## Computed elastic constant C11, mean nearest-neighbour distance and minimum optical phonon frequency for crystals of two elements

The table below lists the elastic constant C11, mean nearest-neighbour distance and minimum optical phonon frequency of 16 crystals of two elements, all calculated with PET-OMat-S in UPET.

| crystal | structure | C11 (GPa) | mean nearest-neighbour distance (Å) | min. optical phonon at Γ (cm⁻¹) |
|---|---|---|---|---|
| Mg3Bi2 | P-3m1 | 56.03 | 3.00 | 51.3 |
| Al2Cd | CdI2 type | 93.32 | 2.89 | 46.9 |
| SrPd2 | cubic Laves | 108.20 | 2.97 | 80.3 |
| Si5Sn3 | R3m | 113.72 | 2.52 | 46.5 |
| Al2Mo | I4/mmm | 117.76 | 2.69 | 241.9 |
| NiAg | I4_1/amd | 138.62 | 2.70 | 128.1 |
| Al3Co | P-6m2 | 139.25 | 2.54 | 68.0 |
| Ni3Ag | Fm-3m | 139.32 | 2.53 | 165.8 |
| Zn8Co5 | I-43m | 173.72 | 2.50 | 30.0 |
| Al2Fe | I4/mmm | 228.40 | 2.48 | 254.1 |
| Nb4W3 | R-3m | 262.13 | 2.75 | 32.1 |
| Ti3W5 | R32 | 296.50 | 2.61 | 99.1 |
| CrCo3 | R-3m | 309.93 | 2.48 | 104.7 |
| GeB4 | R-3m | 310.58 | 1.87 | −179.9 |
| PtRu7 | P4/mmm | 447.27 | 2.66 | −206.4 |
| HfN | NiAs type | 459.87 | 2.30 | 120.7 |

Between Mg3Bi2, at 56.03 GPa, and HfN, at 459.87 GPa, lie the elastic constants C11 of all the other crystals. Crystals with a larger mean nearest-neighbour distance mostly have a lower elastic constant C11. Compare Nb4W3 with Si5Sn3. The mean nearest-neighbour distance is larger for Nb4W3, 2.75 Å against 2.52 Å, and still the elastic constant C11 of Nb4W3 is higher: 262.13 GPa against 113.72 GPa. A further counterexample comes from PtRu7 and Zn8Co5. PtRu7 carries the larger mean nearest-neighbour distance (2.66 Å against 2.50 Å), and still its elastic constant C11 comes out higher, at 447.27 GPa compared with 173.72 GPa for Zn8Co5. Compare NiAg and PtRu7: almost equal in mean nearest-neighbour distance (2.70 Å and 2.66 Å), they part ways in elastic constant C11 (138.62 GPa and 447.27 GPa).

In this table, a negative phonon frequency stands for an imaginary one. An imaginary frequency tells us that the structure is not stable in this form.